## Worked example with silicon-doped crystals and their distance to the site's neighbours, substitution energy and change in volume per atom

We calculated the distance to the site's neighbours, substitution energy and change in volume per atom for 18 silicon-doped crystals and collected the results in the table below. The method was HSE06, and the program was the unnamed code.

```
crystal   crystal structure                      defect  mean distance to neighbours (Å)  substitution energy (eV)  change in volume (%)
NiPdGe               P4/nmm  Si-doped, cell of 24 atoms                             2.44                    -0.569                  -0.9
InAs              rock salt  Si-doped, cell of 32 atoms                             2.85                     1.329                   0.0
AlPt3                I4/mcm  Si-doped, cell of 32 atoms                             2.74                     0.889                   0.0
Y2CN2O2            P6_3/mmc  Si-doped, cell of 42 atoms                             1.57                     2.073                   1.8
Sc4Ge3                I-43d  Si-doped, cell of 28 atoms                             2.85                     0.310                  -0.2
AlPt                  P2_13  Si-doped, cell of 32 atoms                             2.56                     0.947                  -0.3
TaGe2                P6_222  Si-doped, cell of 27 atoms                             2.75                    -0.284                  -0.6
InP               rock salt  Si-doped, cell of 32 atoms                             2.47                     0.261                  -1.6
ZrO2                 P2_1/c  Si-doped, cell of 24 atoms                             2.29                     9.618                   2.9
Ba2SnO4              I4/mmm  Si-doped, cell of 35 atoms                             1.86                    -2.147                  -3.2
Ba3SnO                Pm-3m  Si-doped, cell of 35 atoms                             3.82                     1.348                  -0.8
Sc2Ge2O7               C2/m  Si-doped, cell of 33 atoms                             1.64                    -3.587                  -1.4
Ta2GaC             P6_3/mmc  Si-doped, cell of 32 atoms                             2.34                     4.161                   3.1
Cu2GeS3                Imm2  Si-doped, cell of 30 atoms                             2.17                    -0.828                  -0.9
InCuTe2               I-42d  Si-doped, cell of 32 atoms                             2.71                     2.148                  -0.9
TaC               rock salt  Si-doped, cell of 54 atoms                             2.40                     4.001                   1.8
RuO2               P4_2/mnm  Si-doped, cell of 24 atoms                             2.19                     5.714                   5.1
NbAlRu2             Heusler  Si-doped, cell of 32 atoms                             2.62                     0.724                  -0.6
```

The highest substitution energy in the table belonged to Si-doped ZrO2, with 9.618 eV, and the lowest to Si-doped Sc2Ge2O7, with -3.587 eV. As a rule, a higher substitution energy went along with a larger change in volume per atom in this table. The rule was a tendency, and it had exceptions. The trend breaks for Si-doped InCuTe2 and Si-doped Sc4Ge3. Although the substitution energy of Si-doped InCuTe2 is higher (2.148 eV, compared with 0.310 eV for Si-doped Sc4Ge3), the change in volume per atom of Si-doped InCuTe2 is smaller (-0.9 %, compared with -0.2 %). Si-doped InP was also an exception: its substitution energy was higher than that of Si-doped Cu2GeS3 (0.261 eV against -0.828 eV), yet its change in volume per atom was smaller (-1.6 % against -0.9 %). Among the crystals, 5 contain germanium. Their mean substitution energy was -0.992 eV, while the others had a mean substitution energy of 2.390 eV. The defects we considered were neutral. Their energies referred to atoms exchanged with the pure elements.